Crystals of space group R3m that contain nitrogen compared by lattice parameter a and density of states near the Fermi level

Using the unnamed code with r2SCAN+rVV10, we calculated the lattice parameter a and density of states near the Fermi level of 6 crystals of space group R3m that contain nitrogen. Here are the numbers. The mean atomic mass needs no calculation of this kind, since the formula fixes it.

| crystal | a (Å) | mean atomic mass (u) | DOS within 0.2 eV of the Fermi level (states/eV per atom) |
|---|---|---|---|
| TiVCN | 2.958 | 31 | 0.41 |
| TiTaCN | 3.075 | 64 | 0.32 |
| Nb4CrCN4 | 3.107 | 49 | 0.36 |
| Nb4WCN4 | 3.129 | 62 | 0.39 |
| Cu2HN | 3.583 | 36 | 0.13 |
| Ag2HN | 4.058 | 58 | 0.16 |

For the density of states near the Fermi level, the range runs from 0.13 states/eV per atom for Cu2HN up to 0.41 states/eV per atom for TiVCN. Crystals with a larger lattice parameter a tend to have a lower density of states near the Fermi level, though not in every case. For Nb4WCN4 against TiTaCN it works the other way: the larger lattice parameter a belongs to Nb4WCN4 (3.129 Å against 3.075 Å), but the density of states near the Fermi level of Nb4WCN4 is higher (0.39 states/eV per atom against 0.32 states/eV per atom).